**Calculated lattice parameters a for crystals with the zinc-blende structure**

The table below gives the lattice parameters a of 11 crystals with the zinc-blende structure, calculated with BLYP+D4 in VASP. Unlike the other columns, the mean atomic mass is taken from the formula rather than from the calculations.

| crystal | mean atomic mass (u) | a (Å) |
|---|---|---|
| NdTe | 136 | 7.26 |
| HgTe | 164 | 6.62 |
| CdTe | 120 | 6.56 |
| CaSe | 60 | 6.52 |
| HgSe | 140 | 6.25 |
| InAs | 95 | 6.16 |
| HgS | 116 | 5.99 |
| InP | 73 | 5.93 |
| CdS | 72 | 5.90 |
| BeTe | 68 | 5.61 |
| BP | 21 | 4.50 |

At 7.26 Å, the lattice parameter a of NdTe exceeds that of every other entry, and at 4.50 Å, the lattice parameter a of BP is below all the rest. On balance, a higher mean atomic mass goes with a larger lattice parameter a in this set. HgS and CaSe illustrate an exception: the mean atomic mass of HgS (116 u) is higher than that of CaSe (60 u), but the lattice parameter a of HgS (5.99 Å) is smaller than that of CaSe (6.52 Å).